### Calculated gap between filled and empty levels and substitution energy of point defects in crystals that contain oxygen

The table lists the gap between filled and empty levels and substitution energy of 17 point defects in crystals that contain oxygen, calculated with HSE06 in VASP 6.6.1.

```
crystal    crystal structure                      defect  gap between filled and empty levels (eV)  substitution energy (eV)
ZrO2                  P2_1/c  Si-doped, cell of 24 atoms                                      1.81                       9.7
CaMoO4                I4_1/a   P-doped, cell of 24 atoms                                      1.58                       6.5
TiO2                I4_1/amd  Bi-doped, cell of 30 atoms                                      0.92                       8.5
MgSiO3                  Pnma  Se-doped, cell of 40 atoms                                      5.46                       8.6
MgTi2O5                 Cmcm  Se-doped, cell of 48 atoms                                      3.10                       6.1
BaLa2PdO5             P4/mbm  In-doped, cell of 36 atoms                                      1.82                       1.3
SnO2                    Pa-3  Te-doped, cell of 24 atoms                                      2.49                       3.2
MgAl2O4                 Cmcm  Se-doped, cell of 70 atoms                                      4.91                       8.1
AlAgO2              P6_3/mmc  Tl-doped, cell of 32 atoms                                      2.50                       8.4
MgO                rock salt  Na-doped, cell of 32 atoms                                      0.00                       5.8
LiTaO3                   R3c  Ge-doped, cell of 40 atoms                                      1.33                       9.7
BaTiO3                   R3m  Ge-doped, cell of 35 atoms                                      1.78                       9.7
Sc2Ge2O7                C2/m  Sn-doped, cell of 33 atoms                                      5.90                       1.3
Al2O3                   R-3c   P-doped, cell of 40 atoms                                      4.86                       7.5
LaAlO3                  R-3c  As-doped, cell of 40 atoms                                      3.73                       7.9
TaNO                    C2/m  Bi-doped, cell of 48 atoms                                      2.47                       7.7
Bi2SeO2               I4/mmm  In-doped, cell of 25 atoms                                      1.41                      -0.2
```

No consistent pattern links the substitution energy to the gap between filled and empty levels in these data. With 8.5 eV and 8.6 eV, Bi-doped TiO2 and Se-doped MgSiO3 are nearly matched in substitution energy. In gap between filled and empty levels, however, they differ clearly: 0.92 eV for Bi-doped TiO2 and 5.46 eV for Se-doped MgSiO3.